**The band gap and effective electron mass of crystals that contain molybdenum, as calculated**

For 6 crystals that contain molybdenum, I calculated the band gap and effective electron mass with LDA in GPAW 26.7.0, and the results are in the table below. The crystal structures were relaxed with PBE before these calculations. The mean atomic mass in the table is not a calculated result. It follows directly from the formula.

```json
[
  {"crystal": "LaMgTlMoO6", "structure": "F-43m", "band gap (eV)": 1.1, "mean atomic mass (u)": 56.0, "electron mass (mₑ)": 0.94},
  {"crystal": "MgMoPb2O6", "structure": "I4/m", "band gap (eV)": 1.4, "mean atomic mass (u)": 63.1, "electron mass (mₑ)": 0.97},
  {"crystal": "NaLaMgMoO6", "structure": "F-43m", "band gap (eV)": 1.8, "mean atomic mass (u)": 37.8, "electron mass (mₑ)": 0.97},
  {"crystal": "KLaMgMoO6", "structure": "F-43m", "band gap (eV)": 1.9, "mean atomic mass (u)": 39.4, "electron mass (mₑ)": 1.00},
  {"crystal": "RbLaMgMoO6", "structure": "F-43m", "band gap (eV)": 1.9, "mean atomic mass (u)": 44.1, "electron mass (mₑ)": 1.01},
  {"crystal": "CsScWMoO8", "structure": "P3m1", "band gap (eV)": 3.7, "mean atomic mass (u)": 48.8, "electron mass (mₑ)": 1.22}
]
```

Where the band gap is larger, the effective electron mass tends to be larger too. In terms of effective electron mass, the range runs from 0.94 mₑ for LaMgTlMoO6 up to 1.22 mₑ for CsScWMoO8. Calculations of this kind don't show whether all of these crystals can actually be made, and some of them exist only on paper.